I calculated the minimum direct gap and mean nearest-neighbour distance of 8 crystals that contain oxygen with r2SCAN0. The program used was VASP. The results are collected in the table. The calculations did not produce the mean atomic mass. It was worked out from the formula.

```json
[
  {"crystal": "MgO", "structure": "rock salt", "mean atomic mass (u)": 20.15, "minimum direct gap (eV)": 8.11, "mean nearest-neighbour distance (Å)": 2.085},
  {"crystal": "Mg2Al3GaO8", "structure": "R-3m", "mean atomic mass (u)": 23.38, "minimum direct gap (eV)": 7.89, "mean nearest-neighbour distance (Å)": 1.915},
  {"crystal": "BeO", "structure": "rock salt", "mean atomic mass (u)": 12.51, "minimum direct gap (eV)": 12.37, "mean nearest-neighbour distance (Å)": 1.800},
  {"crystal": "Mg2GaIn3O8", "structure": "R-3m", "mean atomic mass (u)": 42.20, "minimum direct gap (eV)": 4.87, "mean nearest-neighbour distance (Å)": 2.031},
  {"crystal": "Cu2O", "structure": "Pn-3m", "mean atomic mass (u)": 47.70, "minimum direct gap (eV)": 2.98, "mean nearest-neighbour distance (Å)": 1.845},
  {"crystal": "BaO", "structure": "rock salt", "mean atomic mass (u)": 76.66, "minimum direct gap (eV)": 4.21, "mean nearest-neighbour distance (Å)": 2.758},
  {"crystal": "La2O3", "structure": "P-3m1", "mean atomic mass (u)": 65.16, "minimum direct gap (eV)": 6.49, "mean nearest-neighbour distance (Å)": 2.428},
  {"crystal": "SrSiO3", "structure": "cubic perovskite", "mean atomic mass (u)": 32.74, "minimum direct gap (eV)": 7.01, "mean nearest-neighbour distance (Å)": 1.969}
]
```

The largest minimum direct gap in the table belongs to BeO (12.37 eV). The smallest minimum direct gap belongs to Cu2O (2.98 eV). The mean atomic mass and the minimum direct gap seem to move in opposite directions. There may be exceptions to this. One exception can be seen when BaO is compared with Cu2O. BaO has the higher mean atomic mass, 76.66 u against 47.70 u. But its minimum direct gap is larger, 4.21 eV against 2.98 eV.